Calculated values of the Fermi velocity and c-axis Drude plasma energy are presented for 14 crystals that contain silver. The calculations were carried out with the unnamed plane-wave code at the r2SCAN level. The mean atomic mass is not a calculated quantity but follows directly from the chemical formula.

```
crystal	mean Fermi velocity (×10⁵ m/s)	c-axis Drude plasma energy (eV)	mean atomic mass (u)
Cu2AgAu (I4/mmm)	11.693	8.6	108
AgAu (P4/mmm)	12.603	8.4	152
Ag2Au (R-3m)	13.511	7.9	138
Ag3Pd (I4/mmm)	11.080	7.7	108
AlCuAg2 (P3m1)	9.042	7.0	77
Al2CuAg (P3m1)	8.719	6.4	56
AgPt (R-3m)	9.018	5.5	151
Cu2AgIr (P3m1)	5.128	5.5	107
CuAgRhIr (P3m1)	4.021	5.3	117
TaNbAg2 (P4/mmm)	5.015	5.2	122
AgRh (P3m1)	3.522	4.6	105
Zr2Ag (I4/mmm)	4.369	4.1	97
Cu2AgIr (I-4m2)	2.849	2.4	107
AgIr (WC type)	3.467	2.2	150
```

In broad terms, the Fermi velocity tends to be higher where the c-axis Drude plasma energy is higher. Cu2AgAu and Ag2Au run counter to this tendency. The c-axis Drude plasma energy of Cu2AgAu (8.6 eV) exceeds that of Ag2Au (7.9 eV), whereas the Fermi velocity of Cu2AgAu (11.693 ×10⁵ m/s) is lower than that of Ag2Au (13.511 ×10⁵ m/s).